Maximum atomic spin moments across crystals of three elements

We calculated the maximum atomic spin moments of 10 crystals of three elements with rSCAN, using GPAW 26.7.0, and collect the values below. Before these calculations, all structures were relaxed with a different method, PBE. Mean atomic masses are taken from the formulas and do not depend on the calculations.

```
crystal   structure  mean atomic mass (u)  max. spin moment of an atom (μB)
Cs3CoBr5     I4/mcm                    95                               2.5
LiMn2Te4     spinel                    90                               3.7
MnCdSe2         R3m                    81                               4.4
Mn5CuSe6        R-3                    68                               4.2
LiMn2Se4     spinel                    62                               3.6
CoNiCu2        P3m1                    61                               2.0
BaCuF4       Cmc2_1                    46                               0.8
Mn3FeSi4         R3                    42                               2.0
CdFe5O8       F-43m                    37                               3.9
Fe2CoO4       F-43m                    34                               4.0
```

The maximum atomic spin moment spans from 0.8 μB for BaCuF4 to 4.4 μB for MnCdSe2. Across the table, the mean atomic mass and the maximum atomic spin moment vary without a clear connection.